**Crystals of space group R3m that contain oxygen: volume per atom and band gap**

This table collects calculated volume per atom and band gap for 9 crystals of space group R3m that contain oxygen, obtained with LDA as implemented in VASP. Compared with measurement, the volumes given by LDA are usually slightly small and the densities slightly high.

```
crystal    volume per atom (Å³)  band gap (eV)
Si3GeO8                  17.731           4.75
MgSn2O4                  13.423           0.00
ZrSi3O8                  19.656           4.40
GaAgSO                   13.664           0.00
YInCdO4                  14.619           1.07
ZrTiPb2O6                12.987           2.46
HfSi3O8                  19.496           4.41
CuPdSeO                  13.757           0.00
TiSi3O8                  18.473           4.30
```

Replacing one element by the next heavier member of its group raises the band gap each time: TiSi3O8 4.30 eV, ZrSi3O8 4.40 eV, HfSi3O8 4.41 eV. In general, a larger band gap goes with a larger volume per atom in this table, though not in every case. For ZrTiPb2O6 and CuPdSeO, the tendency is reversed. Although ZrTiPb2O6 has the larger band gap (2.46 eV against 0.00 eV), its volume per atom of 12.987 Å³ is smaller than that of CuPdSeO, 13.757 Å³. Averaged over the 4 crystals that contain silicon, the band gap is 4.46 eV, compared with 0.71 eV for the rest.